Mean nearest-neighbour distance and surface energy across a set of films with (111) faces

Using UPET with PET-OMAD-S, the mean nearest-neighbour distance and surface energy were calculated for 12 films with (111) faces, and the results are gathered in the table.

```
crystal,crystal structure,film,mean nearest-neighbour distance (Å),surface energy (J/m²)
Mo(111),bcc,10.0 Å,2.5692,3.222
Ti3Au(111),Cu3Au type,13.9 Å,2.8194,1.883
Pt(111),fcc,11.5 Å,2.7590,1.593
Cu3Au(111),Cu3Au type,8.6 Å,2.5787,1.383
ZnAg3(111),Cu3Au type,9.2 Å,2.8006,1.003
AgAu3(111),Cu3Au type,4.7 Å,2.8687,0.959
Cu2O(111),Pn-3m,7.4 Å,1.8270,0.869
Mg3Sn(111),Cu3Au type,5.1 Å,3.1070,0.569
NaPb3(111),Cu3Au type,8.4 Å,3.3620,0.356
CaCl2(111),fluorite,11.5 Å,2.8586,0.180
Rb2SbCl6(111),Fm-3m,5.8 Å,2.7085,0.052
Rb2SnCl6(111),Fm-3m,5.8 Å,2.6516,0.051
```

No obvious connection between the mean nearest-neighbour distance and the surface energy emerges from these values.